This table gives the density and mean nearest-neighbour distance of 10 crystals that contain cobalt. The values come from r2SCAN calculations run in the unnamed code. The column with the mean atomic mass comes from the formula alone.

| crystal | structure | density (g/cm³) | mean nearest-neighbour distance (Å) | mean atomic mass (u) |
|---|---|---|---|---|
| CoHO2 | Pnnm | 5.6 | 1.3693 | 22.98 |
| MgCo2O4 | spinel | 5.2 | 1.9183 | 29.45 |
| TiCo2Mo2Si3 | Cmcm | 7.1 | 2.3291 | 55.24 |
| ZrTiV2Co4Si4 | Pm | 6.4 | 2.3528 | 49.09 |
| NbV5CoRh | Pmm2 | 7.8 | 2.4181 | 63.68 |
| CoNi2Cu2 | R3m | 9.2 | 2.4663 | 60.68 |
| MnFe2CoNi12 | R-3m | 8.9 | 2.4688 | 58.12 |
| MnCo2Ni2CuPt2 | P4/mmm | 12.3 | 2.5221 | 92.99 |
| ZrCoAs | P4_2/mmc | 7.3 | 2.5608 | 75.03 |
| CoNiPt4 | P4/mmm | 17.8 | 2.6129 | 149.66 |

The mean nearest-neighbour distance mostly rises with the mean atomic mass. Crystals with a higher mean atomic mass usually show a larger mean nearest-neighbour distance. NbV5CoRh and MnFe2CoNi12 go against this tendency. NbV5CoRh has the higher mean atomic mass of the two (63.68 u against 58.12 u). Yet its mean nearest-neighbour distance is smaller (2.4181 Å against 2.4688 Å). The mean nearest-neighbour distance ranges from 1.3693 Å for CoHO2 to 2.6129 Å for CoNiPt4.